### Results for crystals of space group P3m1 that contain sulfur: maximum zone-centre phonon frequency without LO shift, minimum optical phonon frequency and density

The table below lists the maximum zone-centre phonon frequency without LO shift, minimum optical phonon frequency and density I have calculated so far for 10 crystals of space group P3m1 that contain sulfur, using PET-OMAD-S in UPET 0.3.1. Unlike the other columns, the mean atomic mass needs no calculation beyond the formula.

```
crystal     mean atomic mass (u)  max. phonon at Γ, no LO shift (cm⁻¹)  min. optical phonon at Γ (cm⁻¹)  density (g/cm³)
Zn3Pb3Se5S                 103.7                                 269.7                            -25.5             6.16
Zn2Cd4TeS5                  72.4                                 322.5                             23.2             4.95
Zn2Cd2TeS3                  72.4                                 319.6                             27.9             5.03
ZnCd2SeS2                   72.2                                 316.0                             32.2             5.02
ZnPb2SeS2                  103.8                                 259.2                             40.1             7.53
MgBeCdS3                    40.3                                 582.9                             43.0             3.30
Mg2SeS                      39.9                                 323.9                             61.3             2.73
In2CS                       68.4                                 521.8                             66.9             5.51
Ga2CS                       45.9                                 615.3                            104.3             4.82
Al2CS                       24.5                                 724.1                            152.2             2.65
```

Broadly, a crystal with a higher maximum zone-centre phonon frequency without LO shift has a lower mean atomic mass in these results. The trend fails for Ga2CS and Mg2SeS. Ga2CS leads in maximum zone-centre phonon frequency without LO shift, 615.3 cm⁻¹ to 323.9 cm⁻¹, and yet its mean atomic mass of 45.9 u is higher than the 39.9 u of Mg2SeS.

A note on the phonon table: I give imaginary frequencies as negative values. Wherever one appears, the structure is not stable in the form shown.